## Table of gap between filled and empty levels, change in volume per atom and distance to the site's neighbours for point defects in crystals that contain silver

The table lists gap between filled and empty levels, change in volume per atom and distance to the site's neighbours for 9 point defects in crystals that contain silver, calculated with r2SCAN in the unnamed code.

```
crystal	crystal structure	defect	gap between filled and empty levels (eV)	change in volume (%)	mean distance to neighbours (Å)
InAgSe2	I-42d	Ga-doped, cell of 40 atoms	0.435	-1.2	2.43
Mg2AlAgTe4	I-42m	As-doped, cell of 40 atoms	0.000	-1.2	2.55
AgGaS2	I-42d	Al-doped, cell of 64 atoms	1.620	-0.1	2.26
Ag2SO3	P2_1/c	Ga-doped, cell of 48 atoms	0.071	0.4	1.79
Ag2O3	Fdd2	8.33% In	0.620	0.5	2.15
ZnCuAgSnTe4	I-4	Ga-doped, cell of 40 atoms	0.000	0.6	2.68
CdAg2SnSeS3	Cm	Hg-doped, cell of 32 atoms	0.000	1.5	2.61
AlAgO2	Pna2_1	S-doped, cell of 32 atoms	0.936	3.5	2.25
GaInCuAgSe4	I-4	Pb-doped, cell of 32 atoms	0.000	5.2	2.91
```

Crystals with a larger distance to the site's neighbours mostly have a smaller gap between filled and empty levels. Compare Al-doped AgGaS2 with Ga-doped Ag2SO3: distance to the site's neighbours 2.26 Å and 1.79 Å, gap between filled and empty levels 1.620 eV and 0.071 eV. Here the larger distance to the site's neighbours comes with the larger gap between filled and empty levels.